## Volume per atom and density of crystals that contain calcium

For 11 crystals that contain calcium, the table gives the volume per atom and density as calculated with PET-OMAD-S+D3(BJ) in UPET 0.3.1. The mean atomic mass is not a calculated result. It follows from the formula.

| crystal | volume per atom (Å³) | mean atomic mass (u) | density (g/cm³) |
|---|---|---|---|
| CaZnC2O6 (R-3) | 10.46 | 22.5 | 3.579 |
| Ca2BrCl3 (P-6m2) | 33.09 | 44.4 | 2.228 |
| BaCaHfTiO6 (I-4) | 12.42 | 50.0 | 6.683 |
| CaTa2O6 (P4_2/mnm) | 12.30 | 55.3 | 7.470 |
| CaWO4 (I4_1/a) | 12.44 | 48.0 | 6.406 |
| SrCaTi2O6 (I-42m) | 11.15 | 31.9 | 4.757 |
| CaMg2Sb2 (P-3m1) | 26.32 | 66.4 | 4.191 |
| CaTiO3 (I4/mcm) | 10.81 | 27.2 | 4.178 |
| CaZn2As2 (P-3m1) | 19.43 | 64.1 | 5.481 |
| CaMgPb2P4 (I-4) | 27.23 | 75.3 | 4.594 |
| Ca2ZrTiO6 (Amm2) | 12.61 | 31.5 | 4.152 |

In the table, Ca2BrCl3 has the largest volume per atom, at 33.09 Å³, and CaZnC2O6 has the smallest volume per atom, at 10.46 Å³. Crystals with a higher mean atomic mass mostly have a larger volume per atom as well.

An exception: CaTa2O6, with a higher mean atomic mass than Ca2BrCl3 (55.3 u against 44.4 u), has a volume per atom of 12.30 Å³, which is smaller than the 33.09 Å³ of Ca2BrCl3. Mean volume per atom: 11.74 Å³ for the 7 crystals that contain oxygen, 26.52 Å³ for the rest.